Here I collect 11 crystals of two elements and give their minimum direct gap and effective electron mass, each calculated with GLLB-SC using GPAW 26.7.0. For the structures themselves I relied on a prior relaxation with r2SCAN+rVV10.

| crystal | structure | minimum direct gap (eV) | electron mass (mₑ) |
|---|---|---|---|
| B2O3 | R-3c | 9.064 | 0.8 |
| BN | P-6m2 | 7.562 | 0.8 |
| BN | P6_3/mmc | 6.395 | 0.7 |
| MoTe2 | P6_3/mmc | 1.366 | 0.5 |
| B2Se3 | R-3c | 1.909 | 0.4 |
| PbO | Pbcm | 4.086 | 0.4 |
| GeO | P4/nmm | 3.072 | 0.3 |
| PbS | P6_3mc | 1.072 | 0.2 |
| B2Te3 | R-3c | 0.811 | 0.2 |
| SnSe | Pnma | 1.446 | 0.2 |
| PbTe | Cmcm | 1.677 | 0.2 |

Of all the crystals here, B2O3 has the largest minimum direct gap (9.064 eV), while B2Te3 has the smallest (0.811 eV). A larger minimum direct gap usually goes with a larger effective electron mass here. Compare GeO with MoTe2. Although GeO has the larger minimum direct gap, 3.072 eV against 1.366 eV, its effective electron mass of 0.3 mₑ is smaller than that of MoTe2, 0.5 mₑ. If I take the 3 crystals that contain tellurium, their minimum direct gaps average 1.285 eV. For the rest of the table the average is 4.326 eV.